**Computed ionisation energy and band gap for films with (11-20) faces**

For 9 films with (11-20) faces, the ionisation energy and band gap were calculated with revPBE+D3(BJ) using VASP 6.6.1, and the results are collected below. All calculations used structures relaxed beforehand with PBE.

| crystal | crystal structure | film | ionisation energy (eV) | band gap (eV) |
|---|---|---|---|---|
| AlBAs2(11-20) | R3m | 9.3 Å | 4.8 | 0.458 |
| AlInAs2(11-20) | R3m | 6.3 Å | 5.1 | 0.506 |
| In2SbP(11-20) | R3m | 8.9 Å | 4.8 | 0.914 |
| Ge3Sn(11-20) | R3m | 6.4 Å, H-capped | 4.6 | 0.986 |
| AlGaInAs3(11-20) | P3m1 | 4.2 Å | 5.2 | 1.778 |
| Cd2SeS(11-20) | P3m1 | 8.6 Å | 5.9 | 1.792 |
| MgCdSeS(11-20) | R3m | 8.4 Å | 6.1 | 2.272 |
| MgZnSeS(11-20) | P3m1 | 12.1 Å | 6.0 | 2.463 |
| Zn2SeS(11-20) | R3m | 4.0 Å | 5.9 | 2.703 |

AlBAs2(11-20) sits at the bottom of the band gap range with 0.458 eV, and Zn2SeS(11-20) at the top with 2.703 eV. In most cases, the higher the ionisation energy, the larger the band gap. AlInAs2(11-20) runs against this trend: its ionisation energy is higher than that of Ge3Sn(11-20) (5.1 eV against 4.6 eV), yet its band gap is smaller (0.506 eV against 0.986 eV). A further departure occurs for MgCdSeS(11-20) and Zn2SeS(11-20): although MgCdSeS(11-20) has a higher ionisation energy (6.1 eV versus 5.9 eV), its band gap (2.272 eV) is smaller than that of Zn2SeS(11-20) (2.703 eV). Averaged over the 4 crystals that contain sulfur, the band gap is 2.308 eV, against 0.928 eV for the rest.